The degree of spin polarisation near the Fermi level and maximum atomic spin moment of crystals of space group Cmcm

Here we turn to 8 crystals of space group Cmcm, whose degree of spin polarisation near the Fermi level and maximum atomic spin moment were calculated with WC. All calculations were made in SIESTA, and the table below sets out the results. The geometry of each crystal comes from an earlier relaxation with PBEsol, which is a different method from the one used here.

```
crystal  degree of spin polarisation (%)  max. spin moment of an atom (μB)
FeHS2                              36.56                             0.595
FeHO2                              23.10                             3.433
MnCu2Sn                            22.00                             3.439
FeHSe2                             52.92                             0.896
Co3SiGe                            10.36                             0.555
LaCrGe2                            11.96                             3.294
Fe2CoPt                            56.88                             2.771
BaCoSO                             53.93                             2.278
```

The maximum atomic spin moment spans a range from 0.555 μB for Co3SiGe up to 3.439 μB for MnCu2Sn. If one sorts the table by degree of spin polarisation near the Fermi level, the maximum atomic spin moment shows no clear pattern along the list. Along the series FeHO2 3.433 μB, FeHS2 0.595 μB, FeHSe2 0.896 μB, in which a single element moves down its group, the maximum atomic spin moment does not change monotonically.